### A table of density and Young's modulus for crystals that contain silicon

Every value in the table below is a calculated one: the unnamed code was used with PBEsol to obtain the density and Young's modulus of 19 crystals that contain silicon.

| crystal | structure | density (g/cm³) | Young's modulus (GPa) |
|---|---|---|---|
| Si5Sn3 | P-43m | 4.12 | 104.1 |
| Si3GeO8 | C2 | 2.68 | 57.0 |
| LaTaSiGeO8 | I-4m2 | 6.25 | 197.0 |
| SiGe3N4O2 | P1 | 4.16 | 160.3 |
| ZrVSi2 | P4/mmm | 4.93 | 99.6 |
| WMoSi3Ge | Amm2 | 8.82 | 430.0 |
| TiPtSiGe | Pmn2_1 | 9.08 | 174.7 |
| Ti2VWSi4 | Pmm2 | 6.52 | 141.0 |
| Ti2WMoSi4 | Pmm2 | 7.07 | 237.6 |
| Co2Ni3Si10 | I4/mmm | 5.01 | 203.6 |
| ZrPtRuSi2 | I-4m2 | 9.59 | 258.5 |
| Si3As3N | P6_3/m | 3.81 | 84.1 |
| Mo2SiGe3 | Amm2 | 8.39 | 369.3 |
| TiNbSi3Ge | C2 | 5.69 | 299.0 |
| TiNi6Si4 | P-6m2 | 6.63 | 213.0 |
| WSiGe | P3_212 | 11.17 | 324.2 |
| Zr2HfSi3N8 | P1 | 5.70 | 189.2 |
| Si8GeSn | P1 | 3.22 | 135.3 |
| SiGeSn2O8 | Immm | 6.24 | 292.8 |

Crystals with a higher Young's modulus tend to have a higher density as well, although the trend is not strict. Not every pair follows this pattern. Compare TiNbSi3Ge and TiPtSiGe: TiNbSi3Ge has the higher Young's modulus, 299.0 GPa to 174.7 GPa, and still its density, 5.69 g/cm³, is lower than the 9.08 g/cm³ of TiPtSiGe. At one end of the range is WMoSi3Ge, whose Young's modulus is highest in the table at 430.0 GPa, and at the other end is Si3GeO8, whose Young's modulus is lowest, at 57.0 GPa. The 3 crystals that contain molybdenum have a mean Young's modulus of 345.6 GPa, while the rest average 183.3 GPa.